Take 9 crystals of four elements. Their net spin moments per atom, as listed below, were obtained from r2SCAN calculations in GPAW. Keep in mind that the mean atomic mass is not computed. It is fixed by the formula.

```
crystal              mean atomic mass (u)  net moment per atom (μB)
Cr2TlBiO6 (Pmm2)                     61.3                     0.400
NaVMnF6 (P4_2nm)                     27.0                     0.778
Mn2Co4PbSb (P4/mmm)                  84.3                     1.385
CaFeSi2O6 (C2/c)                     24.8                     0.400
NiWPb2O6 (I4/m)                      75.3                     0.200
ScFeAu2O4 (C2/m)                     69.8                     0.000
HfFe2PbO6 (R32)                      59.3                     1.000
La2AlRuO6 (P4/mmm)                   50.2                     0.098
TaNbV2O8 (C222)                      42.0                     0.329
```

Put the mean atomic mass next to the net spin moment per atom. No clear pattern shows up in this set. Mn2Co4PbSb has the largest net spin moment per atom here, 1.385 μB. ScFeAu2O4 has the smallest, 0.000 μB.